The values in the table were obtained from PBE+U calculations in VASP and cover the net spin moment per atom, formation energy and volume per atom of 11 crystals that contain oxygen. Unlike the other columns, the mean atomic mass did not come from the calculations. It followed directly from the formula.

<table>
<tr><th>crystal</th><th>structure</th><th>net moment per atom (μB)</th><th>mean atomic mass (u)</th><th>formation energy (eV/atom)</th><th>volume per atom (Å³)</th></tr>
<tr><td>Zn2Ni11O13</td><td>Immm</td><td>0.077</td><td>38</td><td>−1.290</td><td>9.50</td></tr>
<tr><td>CrCo2O5</td><td>Cmcm</td><td>0.250</td><td>31</td><td>−1.473</td><td>10.23</td></tr>
<tr><td>MgCr2O4</td><td>I4_1/amd</td><td>0.000</td><td>27</td><td>−2.634</td><td>10.85</td></tr>
<tr><td>V2CoO6</td><td>P-1</td><td>0.111</td><td>29</td><td>−2.110</td><td>11.55</td></tr>
<tr><td>Sr3ScCrO6</td><td>R-3c</td><td>0.000</td><td>41</td><td>−3.193</td><td>13.94</td></tr>
<tr><td>MnSn2O4</td><td>spinel</td><td>0.672</td><td>51</td><td>−1.658</td><td>14.94</td></tr>
<tr><td>La3MnPbO8</td><td>Cmcm</td><td>0.154</td><td>62</td><td>−2.940</td><td>16.29</td></tr>
<tr><td>Ba2Cr2SiO7</td><td>P2_1</td><td>0.500</td><td>43</td><td>−2.788</td><td>16.34</td></tr>
<tr><td>K2FeTe2O6</td><td>C2/m</td><td>0.000</td><td>44</td><td>−1.703</td><td>17.71</td></tr>
<tr><td>KCrGeO4</td><td>P2_13</td><td>0.429</td><td>33</td><td>−2.030</td><td>18.89</td></tr>
<tr><td>CsRb2FeO3</td><td>C2/m</td><td>0.000</td><td>58</td><td>−1.580</td><td>22.42</td></tr>
</table>

The mean atomic mass did not follow the net spin moment per atom in any clear way across these crystals.